## Calculated values: lattice parameter c, band gap and Poisson's ratio of crystals of space group I-42m that contain arsenic

Below are 11 crystals of space group I-42m that contain arsenic with their lattice parameter c, band gap and Poisson's ratio. The values come from calculations with PBEsol, run in GPAW. The mean atomic mass was not calculated with the other values. It is taken from the formula.

```
crystal       c (Å)  band gap (eV)  Poisson's ratio  mean atomic mass (u)
Al4As3P     11.2602           1.24           0.2720                    45
B4Sb2AsP     9.9103           0.64           0.1672                    49
Al4SbAs2P   11.4526           1.09           0.2729                    51
Al4SbAs3    11.5847           1.04           0.2710                    57
Al4Sb2AsP   11.7402           0.62           0.2738                    57
Ga2CdSiAs4  11.2144           0.34           0.2714                    72
Ga2CdGeAs4  11.3794           0.00           0.2749                    78
In2CdSiAs4  11.5725           0.17           0.2949                    84
Ga2CdSnAs4  11.7591           0.00           0.2859                    84
Ga2CdPbAs4  11.9588           0.00           0.2956                    95
In4SbAs2P   12.2100           0.00           0.2956                    95
```

A higher Poisson's ratio goes with a higher mean atomic mass in most cases here. One exception is Al4As3P against Al4SbAs3. Al4As3P has the higher Poisson's ratio (0.2720 against 0.2710), but its mean atomic mass is lower: 45 u against 57 u. Al4SbAs2P and Ga2CdGeAs4 nearly match in Poisson's ratio, at 0.2729 and 0.2749. They differ clearly in mean atomic mass, at 51 u and 78 u. The Poisson's ratio grows at every step along Ga2CdSiAs4 0.2714, Ga2CdGeAs4 0.2749, Ga2CdSnAs4 0.2859, Ga2CdPbAs4 0.2956, where one element moves down its group.